Table of calculated density of states near the Fermi level and work function: films that contain magnesium

Listed below are 11 films that contain magnesium together with their density of states near the Fermi level and work function. Each value comes from a calculation with PBE in CP2K. The crystal structures had been relaxed with PBEsol before these calculations were run.

```
crystal            crystal structure                     film  DOS within 0.2 eV of the Fermi level (states/eV per atom)  work function (eV)
MgRh(110)                          –  11 Å, Rh at the surface                                                       0.81                4.32
MgScAl2(111)                       –   8 Å, Al at the surface                                                       0.88                4.11
MgPb(001)                       Pmma                   21.4 Å                                                       0.42                3.99
MgAg(110)                  CsCl type                    7.0 Å                                                       0.45                3.98
CaMgSi2Ge2(11-20)                R3m                    5.8 Å                                                       0.53                3.80
MgMn2AlGe2(001)                    –  12 Å, Mg at the surface                                                       0.40                3.73
MgScPd2(111)                       –   8 Å, Pd at the surface                                                       0.83                3.61
MgNi2P(100)                     Pnma                   12.8 Å                                                       0.41                3.53
YMg2(10-10)                 P6_3/mmc                   10.4 Å                                                       1.03                3.39
BaMgGe(100)                   P4/nmm                    6.9 Å                                                       0.48                3.11
NaCa2MgSi2(010)                    –   9 Å, Na at the surface                                                       0.59                2.97
```

At the upper end of the density of states near the Fermi level values is YMg2(10-10), with 1.03 states/eV per atom. At the lower end is MgMn2AlGe2(001), with 0.40 states/eV per atom. There is no clear connection between the density of states near the Fermi level and the work function of these crystals. Splitting the table by whether the crystals contain germanium gives 3 crystals with a mean density of states near the Fermi level of 0.47 states/eV per atom, and a mean of 0.68 states/eV per atom for the rest.